The formation energy and minimum direct gap of 9 crystals that contain sulfur are given in the table below. None of these values is measured: each was calculated with PBEsol in VASP.

```
crystal,formation energy (eV/atom),minimum direct gap (eV)
Ca2Ti2S3O3 (Fmm2),-2.38,0.4
SiGeS2O2 (C2),-1.34,2.4
ScTi2TlS6 (Pmm2),-1.19,0.6
BaSnS3 (P6_3/mmc),-1.07,0.4
CsNa3S2 (C2/m),-1.02,1.9
KMoS2 (P-1),-0.95,0.9
TiCu4S4 (I-42m),-0.65,1.7
Cd2Ag4GeSnS8 (Pm),-0.35,0.4
CdSnTeS (P3m1),-0.26,0.8
```

If the table is split into the 3 crystals that contain tin and the remainder, the mean minimum direct gap is 0.5 eV for the first group and 1.3 eV for the second. For these crystals, the formation energy and the minimum direct gap seem to vary independently of each other.